For 6 crystals of space group R3m that contain phosphorus, the density and volume per atom were calculated with r2SCAN+D4 in VASP. The results are listed in the table below.

```
crystal    density (g/cm³)  volume per atom (Å³)
Al2Ga3P5              3.45                 20.13
B12AsP                3.14                  8.90
B2SbP                 4.93                 14.68
AlGaPN                3.93                 14.97
Al2AsP                3.10                 21.43
In4SbAs2P             5.43                 29.11
```

The volume per atom is largest for In4SbAs2P (29.11 Å³) and smallest for B12AsP (8.90 Å³). In this set of crystals, density and volume per atom appear to be unrelated. To obtain the density, divide the mean atomic mass by the volume per atom. If mass is given in u and volume in Å³, the factor 1.6605 converts the result to g/cm³.